All values in the table come from MACE-MPA-0 calculations in MACE, and they cover the minimum optical phonon frequency, volume per atom, shear modulus and Poisson's ratio of 10 crystals of space group Fd-3m.

```
crystal,min. optical phonon at Γ (cm⁻¹),volume per atom (Å³),shear modulus (GPa),Poisson's ratio
Lu2Si2O7,33.1,9.89,119.78,0.2731
Lu2Hf2O7,-34.5,12.70,104.66,0.2708
MgNiO2,175.7,9.67,104.61,0.2411
Hf3N4,40.9,13.12,75.73,0.3321
Hg2Ir2O7,70.1,12.69,66.26,0.3180
Cd2Bi2O7,56.2,14.54,52.66,0.2812
KTe2O6,42.3,16.08,48.58,0.2860
Co3Se4,91.6,17.46,37.28,0.3336
In3Te4,12.1,34.81,9.42,0.3892
CsAlSe2,-118.9,39.78,3.90,0.4336
```

The highest Poisson's ratio belongs to CsAlSe2 (0.4336), while MgNiO2 has the lowest (0.2411). Crystals with a higher shear modulus mostly have a lower Poisson's ratio, though not in every case. Against this, Lu2Si2O7 has a higher shear modulus than MgNiO2 (119.78 GPa against 104.61 GPa), while its Poisson's ratio is higher: 0.2731 against 0.2411. Taking the 6 crystals that contain oxygen, the mean Poisson's ratio is 0.2784, against 0.3721 for the rest.

Any negative entries among the phonon frequencies are how imaginary frequencies are listed. Where they appear, the structure is not stable in this form.